For 15 crystals that contain cadmium, the density and Debye temperature were calculated in MACE 0.3.16 at the MACE-MPA-0 level and are listed below. The column for mean atomic mass follows from each formula and is not an output of the calculations.

| crystal | structure | density (g/cm³) | elastic Debye temperature (K) | mean atomic mass (u) |
|---|---|---|---|---|
| CdAl2O4 | Pnma | 5.0 | 494.8 | 33 |
| MgGa4CdO8 | F-43m | 5.7 | 490.9 | 39 |
| Sc4ZnCdO8 | R3m | 4.4 | 475.6 | 35 |
| ZnCdO2 | P4/mmm | 7.2 | 393.3 | 52 |
| ZnCdSn4O10 | Amm2 | 6.0 | 376.9 | 51 |
| CaCd3C4O12 | P-1 | 4.1 | 371.0 | 31 |
| MgZn3Cd3O7 | Cm | 5.6 | 315.3 | 48 |
| Ba3CdO4 | Pm-3m | 6.1 | 293.7 | 74 |
| AlCd2Cu5 | I4/mmm | 8.2 | 292.3 | 71 |
| ZnCdCu2O4 | Cm | 5.8 | 270.1 | 46 |
| Cd3Ni2Ag2Sn3 | Pm | 8.3 | 190.7 | 103 |
| MnCd3Se4 | Pmm2 | 5.0 | 174.7 | 89 |
| MgCd | R-3m | 5.0 | 173.9 | 68 |
| In2CdTe2Se2 | Aem2 | 5.3 | 159.5 | 108 |
| CdHgTeSe | P3m1 | 6.4 | 147.3 | 130 |

Of all entries, CdAl2O4 has the highest Debye temperature at 494.8 K, while CdHgTeSe has the lowest at 147.3 K. Where Debye temperature is higher, mean atomic mass is usually lower. One exception: MgGa4CdO8 has the higher Debye temperature (490.9 K against 371.0 K for CaCd3C4O12), yet its mean atomic mass (39 u) is higher than that of CaCd3C4O12 (31 u). Of the crystals in the table, 9 contain oxygen. Their mean Debye temperature is 386.8 K, compared with 189.7 K for the remainder.